For 9 crystals of space group P3m1 that contain arsenic, the table gives the c-axis lattice thermal conductivity at 300 K, density and volume per atom that PET-OMAD-S calculations in UPET 0.3.1 yield. The mean atomic mass in the table follows from the formula rather than from the calculations.

| crystal | c-axis lattice thermal conductivity at 300 K (W/(m K)) | density (g/cm³) | volume per atom (Å³) | mean atomic mass (u) |
|---|---|---|---|---|
| Al6Sb2AsP3 | 10.6 | 3.378 | 23.48 | 48 |
| Al2GaAs3 | 30.2 | 4.220 | 22.85 | 58 |
| Ga3AsP2 | 28.9 | 4.574 | 20.94 | 58 |
| Ga3AlAs4 | 20.4 | 4.884 | 22.77 | 67 |
| AlIn2As3 | 10.2 | 5.048 | 26.39 | 80 |
| In6Sb2AsP3 | 4.5 | 5.295 | 28.75 | 92 |
| GaB2As3 | 27.6 | 5.349 | 16.36 | 53 |
| Ga4Sb3As | 13.0 | 5.522 | 27.03 | 90 |
| Ga2In4Sb3As3 | 6.4 | 5.581 | 29.48 | 99 |

When we move to crystals whose density is higher, the mean atomic mass mostly becomes higher too. The tendency does not hold for GaB2As3 and Ga3AlAs4. Although GaB2As3 has a higher density (5.349 g/cm³ against 4.884 g/cm³), its mean atomic mass is lower than that of Ga3AlAs4 (53 u against 67 u). Each atom in Ga3AlAs4 occupies 22.77 Å³, compared with 16.36 Å³ in GaB2As3. This larger volume per atom outweighs the heavier atoms of Ga3AlAs4 and makes it the less dense crystal. These calculations leave open whether every crystal here can be made. Some of them exist only on paper.